The table lists the mean nearest-neighbour distance and formation energy of 9 crystals of space group Pmm2, as calculated with PET-OMat-S in UPET 0.3.1.

| crystal | mean nearest-neighbour distance (Å) | formation energy (eV/atom) |
|---|---|---|
| PtIrWMo | 2.75 | -0.31 |
| TaNbAs2 | 2.64 | -0.59 |
| CoRu3 | 2.59 | 0.09 |
| Co3Ir | 2.52 | 0.01 |
| MnFeCo3Ni3 | 2.48 | -0.04 |
| Pd2PtRuSi8 | 2.46 | -0.32 |
| Mg2Zn2SeS3 | 2.41 | -1.07 |
| YSc3In2N6 | 2.28 | -1.15 |
| YSc3Al2N6 | 2.15 | -1.54 |

Crystals with a larger mean nearest-neighbour distance mostly have a higher formation energy as well. Not all crystals follow this pattern. For TaNbAs2, the mean nearest-neighbour distance is 2.64 Å and thus larger than the 2.48 Å of MnFeCo3Ni3, while the formation energy of TaNbAs2 (-0.59 eV/atom) is lower than that of MnFeCo3Ni3 (-0.04 eV/atom). A second departure is seen between PtIrWMo and CoRu3. The mean nearest-neighbour distance is larger for PtIrWMo (2.75 Å) than for CoRu3 (2.59 Å), whereas the formation energy is lower for PtIrWMo (-0.31 eV/atom) than for CoRu3 (0.09 eV/atom). PtIrWMo shows the largest mean nearest-neighbour distance of the table and YSc3Al2N6 the smallest.